This memo covers 14 crystals that contain tin. For each one the table gives the density and formation energy, calculated with PBE in VASP.

```
crystal              density (g/cm³)  formation energy (eV/atom)
Ga3Ag3Sn2 (Pmm2)                7.63                        0.04
MgSnO3 (Cm)                     5.19                       −1.91
Sr3HfSn2O9 (P4/mmm)             6.51                       −2.58
Li2SnPb (Heusler)               6.52                       −0.31
PrAlSn (I4_1md)                 5.98                       −0.54
InSn (CsCl type)                6.96                        0.05
Cu3Ag3SnBi (Pmm2)               9.60                        0.11
Ba3Ti2SnO9 (Amm2)               6.22                       −2.78
HfSn2N4 (Pm)                    6.72                       −0.29
Mg2TiSnO6 (Pmm2)                3.75                       −2.25
InSn (NiAs type)                6.42                        0.10
SnPb2TeS2 (I4mm)                6.51                       −0.41
ZnSnN2 (P-6m2)                  6.63                        0.30
Ge4SnPb3 (P3m1)                 6.59                        0.22
```

I see a tendency for the density to follow the formation energy: where the formation energy is higher, the density is mostly higher too. I find that Ge4SnPb3 and Ga3Ag3Sn2 break the tendency. Ge4SnPb3 has the higher formation energy (0.22 eV/atom to 0.04 eV/atom), while its density, 6.59 g/cm³, is lower than that of Ga3Ag3Sn2, 7.63 g/cm³.